For 11 crystals that contain titanium, we calculated the band gap and effective electron mass. The calculations used PBEsol+U and were carried out in SIESTA. Before these calculations, the structures had already been relaxed with PBEsol. No calculation was needed for the mean atomic mass. The chemical formula fixes it.

| crystal | structure | mean atomic mass (u) | band gap (eV) | electron mass (mₑ) |
|---|---|---|---|---|
| KScTi2O6 | Pmm2 | 28 | 3.4 | 1.49 |
| Ti2SN2 | Cmc2_1 | 31 | 1.4 | 0.89 |
| BaSrHfTiO6 | F-43m | 55 | 2.7 | 0.59 |
| YTiAl2O6 | I-42m | 29 | 1.8 | 1.29 |
| Mg2HfTiO6 | P4/mmm | 37 | 0.7 | 0.27 |
| HfTiPb2O6 | Pmm2 | 74 | 2.3 | 0.30 |
| Ti4SN4O | Cm | 30 | 1.9 | 0.93 |
| Ba2SrTi3O9 | Pm | 43 | 2.4 | 0.74 |
| Ba3Ti2SnO9 | P4/mmm | 51 | 2.1 | 0.68 |
| Ba3HfTi2O9 | P4mm | 55 | 2.0 | 0.68 |
| KTi2AlO6 | Pmm2 | 26 | 3.5 | 0.98 |

KScTi2O6 has the largest effective electron mass in the table. The smallest belongs to Mg2HfTiO6. Crystals with a higher mean atomic mass tend to have a smaller effective electron mass. Ba3HfTi2O9 and Mg2HfTiO6 break the pattern. The mean atomic mass of Ba3HfTi2O9, 55 u, is higher than the 37 u of Mg2HfTiO6. Even so, its effective electron mass is larger: 0.68 mₑ against 0.27 mₑ. Among the crystals, 4 contain hafnium. Their mean effective electron mass is 0.46 mₑ, compared with 1.00 mₑ for the others.